**The minimum optical phonon frequency and Young's modulus of crystals of space group P-3m1**

The table lists the minimum optical phonon frequency and Young's modulus of 9 crystals of space group P-3m1, all calculated with PET-OMat-S in UPET.

```
crystal	min. optical phonon at Γ (cm⁻¹)	Young's modulus (GPa)
RuMoN2	-227	306.16
Pb6SeS5	24	65.56
MgPb2SeS2	46	75.02
Ta4V6GaSi	87	187.10
MnCo2CuGe2	97	111.43
CoCu2	101	164.74
Ni3IrSi2	109	175.21
Ta2Mo	124	164.61
Cr2Si	152	182.21
```

Cr2Si has the highest minimum optical phonon frequency in the table, 152 cm⁻¹, and RuMoN2 has the lowest, at -227 cm⁻¹. No clear connection between the Young's modulus and the minimum optical phonon frequency appears among these crystals. In the phonon table, a negative frequency stands for an imaginary one. An imaginary frequency means the structure is not stable in this form. Some of the crystals listed exist only on paper. The calculations do not tell which of them can be made.